### Table of linear thermal expansion coefficient at 300 K, minimum optical phonon frequency and transverse speed of sound for crystals of three elements

Each row is one of 15 crystals of three elements. The columns hold linear thermal expansion coefficient at 300 K, minimum optical phonon frequency and transverse speed of sound. The values come from PET-OMAD-S calculations run in UPET.

| crystal | structure | linear thermal expansion at 300 K (×10⁻⁶/K) | min. optical phonon at Γ (cm⁻¹) | transverse speed of sound (km/s) |
|---|---|---|---|---|
| Pb3Te2S | P-3m1 | 26.47 | 41.41 | 1.5 |
| Ca2AgPd2 | Immm | 14.27 | 64.21 | 2.0 |
| LiCdBi | half-Heusler | 13.80 | 111.22 | 1.6 |
| Ca2CdPd2 | Immm | 13.67 | 67.61 | 2.0 |
| GaHO2 | Pmn2_1 | 9.07 | 148.07 | 4.3 |
| ZrHfGe2 | P4/mmm | 9.05 | 76.03 | 2.5 |
| NbFeSb | half-Heusler | 8.91 | 203.08 | 2.8 |
| Cu3PSe4 | P-43m | 8.18 | 57.26 | 2.2 |
| ZrCoBi | half-Heusler | 8.00 | 178.28 | 2.5 |
| HfPdSi | half-Heusler | 7.74 | 196.87 | 2.4 |
| Al3InAs4 | Pm | 5.18 | 43.98 | 2.8 |
| SiGe2C | P-4m2 | 5.05 | 135.09 | 3.7 |
| AlGa3P4 | P-43m | 4.32 | 92.57 | 3.5 |
| InB3P4 | P-4m2 | 3.75 | 99.35 | 4.3 |
| B3P2N | Imm2 | 3.08 | 283.29 | 7.3 |

The linear thermal expansion coefficient at 300 K ranges from 3.08 ×10⁻⁶/K for B3P2N to 26.47 ×10⁻⁶/K for Pb3Te2S. Crystals with a larger linear thermal expansion coefficient at 300 K mostly have a lower transverse speed of sound. GaHO2 and HfPdSi are one exception to this. The linear thermal expansion coefficient at 300 K of GaHO2 is larger (9.07 ×10⁻⁶/K against 7.74 ×10⁻⁶/K). Its transverse speed of sound is higher (4.3 km/s against 2.4 km/s). The 4 crystals that contain phosphorus have a mean linear thermal expansion coefficient at 300 K of 4.83 ×10⁻⁶/K. The others have a mean of 11.02 ×10⁻⁶/K.